Each row gives the substitution energy, change in volume per atom, distance to the site's neighbours and maximum gap near the Fermi level of one of 7 point defects in crystals that contain cadmium, as calculated with PBE in VASP.

```
crystal   crystal structure                      defect  substitution energy (eV)  change in volume (%)  mean distance to neighbours (Å)  max. gap near the Fermi level (eV)
AlGaCdS4                 P2  Bi-doped, cell of 28 atoms                     2.324                  3.53                           2.7598                               1.277
CdAl2O4              spinel  Tl-doped, cell of 28 atoms                     2.256                  1.96                           2.2067                               1.691
ZnCdSeS          I2_12_12_1  As-doped, cell of 32 atoms                     1.973                  0.74                           2.5315                               0.542
ZnCdTeSe                R3m  As-doped, cell of 28 atoms                     1.907                 -0.10                           2.5556                               0.629
CdZnS2                P-4m2  Ag-doped, cell of 32 atoms                     1.875                 -0.74                           2.5158                               1.210
Cd5Te4Se                 Cm   P-doped, cell of 30 atoms                     1.528                 -2.34                           2.5303                               0.511
ZnCdSnO4               Pmma  Ga-doped, cell of 28 atoms                     1.389                 -1.94                           2.0819                               0.754
```

Crystals with a larger change in volume per atom mostly have a higher substitution energy as well. Ga-doped ZnCdSnO4 goes against this: its change in volume per atom is larger than that of P-doped Cd5Te4Se (-1.94 % against -2.34 %), yet its substitution energy is lower (1.389 eV against 1.528 eV).

The 3 crystals that contain sulfur have a mean change in volume per atom of 1.18 %, the others one of -0.60 %. Change in volume per atom ranges from -2.34 % for P-doped Cd5Te4Se to 3.53 % for Bi-doped AlGaCdS4. Only neutral defects are considered, and atoms are taken from or given to the pure elements.